Below are the density and band gap of 9 crystals that contain scandium. They were calculated with PBEsol. The program was VASP 6.6.1.

| crystal | structure | density (g/cm³) | band gap (eV) |
|---|---|---|---|
| MgSc2ZrO6 | P4/mmm | 4.1 | 0.000 |
| Y4Sc3AlN8 | P2/m | 5.3 | 0.000 |
| LaSc2S3 | Immm | 4.6 | 0.000 |
| Sc6GaN7 | Immm | 4.7 | 0.149 |
| Sc3Zr2N3O4 | Immm | 4.5 | 0.236 |
| Li2ScSbS4 | C2/m | 3.5 | 0.987 |
| Sc3InN4 | Pmm2 | 4.7 | 1.332 |
| Sc2Ga2InN5 | C2/m | 6.4 | 1.873 |
| Y2ScAl3N6 | P3m1 | 4.0 | 2.373 |

No clear link between the density and the band gap appears in this table.